Crystals of space group Imma that contain indium: density and lattice parameter a

For 8 crystals of space group Imma that contain indium we have calculated the density and lattice parameter a with PET-OMat-S, using UPET 0.3.1, and the results are collected in the following table. The mean atomic mass listed in the table follows from the formula of each crystal and does not depend on the calculations.

| crystal | density (g/cm³) | mean atomic mass (u) | a (Å) |
|---|---|---|---|
| ZnInPt | 11.643 | 125.1 | 5.40 |
| YZnIn | 6.643 | 89.7 | 5.60 |
| MnAlInCo | 7.368 | 63.9 | 5.88 |
| CaAlIn | 4.113 | 60.6 | 5.77 |
| GaInCdO4 | 6.483 | 51.6 | 6.29 |
| ScAlGaInN4 | 6.073 | 39.1 | 6.20 |
| MgGaInO4 | 5.371 | 39.0 | 6.14 |
| ZnAlInO4 | 5.596 | 38.7 | 5.99 |

On the whole, crystals with a larger lattice parameter a tend to have a lower mean atomic mass, although the trend is not without exceptions. The tendency does not hold for GaInCdO4 and ZnAlInO4. With a larger lattice parameter a (6.29 Å against 5.99 Å), GaInCdO4 still has a higher mean atomic mass (51.6 u against 38.7 u). The lattice parameter a is largest for GaInCdO4, where it reaches 6.29 Å, and smallest for ZnInPt, where it comes to 5.40 Å.